Calculated mean nearest-neighbour distance, electronic permittivity and minimum optical phonon frequency of crystals that contain titanium

For 14 crystals that contain titanium, the table gives the mean nearest-neighbour distance, electronic permittivity and minimum optical phonon frequency as we calculate them with PBE, using Quantum ESPRESSO 7.5.

\begin{tabular}{lrrr}
\hline
crystal & mean nearest-neighbour distance (Å) & electronic relative permittivity & min. optical phonon at Γ (cm⁻¹) \\
\hline
SrTiO3 (Imma) & 2.102 & 6.294 & -139.3 \\
TiO2 (rutile) & 1.959 & 7.840 & -100.4 \\
Sr2TiSnO6 (I4/m) & 2.115 & 5.000 & -49.9 \\
Rb2TiCl6 (Fm-3m) & 2.645 & 3.049 & 23.1 \\
TiO2 (P3\_121) & 1.820 & 3.636 & 23.4 \\
TiO2 (Pnma) & 1.841 & 4.321 & 24.1 \\
PbTiO3 (R3m) & 1.995 & 7.096 & 62.0 \\
ZrTiO4 (P2\_12\_12) & 1.965 & 6.196 & 70.6 \\
RbNaTiF6 (F-43m) & 2.068 & 2.088 & 71.7 \\
Ba2ZrTiO6 (Amm2) & 2.139 & 5.055 & 83.8 \\
Ba2TiSnO6 (Fm-3m) & 2.187 & 5.348 & 117.4 \\
TiO2 (Pbcn) & 1.877 & 7.359 & 130.2 \\
CaTiO3 (P4mm) & 1.956 & 4.739 & 138.8 \\
TiPtSi (half-Heusler) & 2.553 & 18.244 & 247.3 \\
\hline
\end{tabular}

TiPtSi has the highest minimum optical phonon frequency in the table, 247.3 cm⁻¹, and SrTiO3 has the lowest minimum optical phonon frequency, -139.3 cm⁻¹. Sorting by minimum optical phonon frequency leaves the electronic permittivity without a clear pattern. We list imaginary phonon frequencies as negative numbers in the table. Where one appears, the structure is not stable in this form.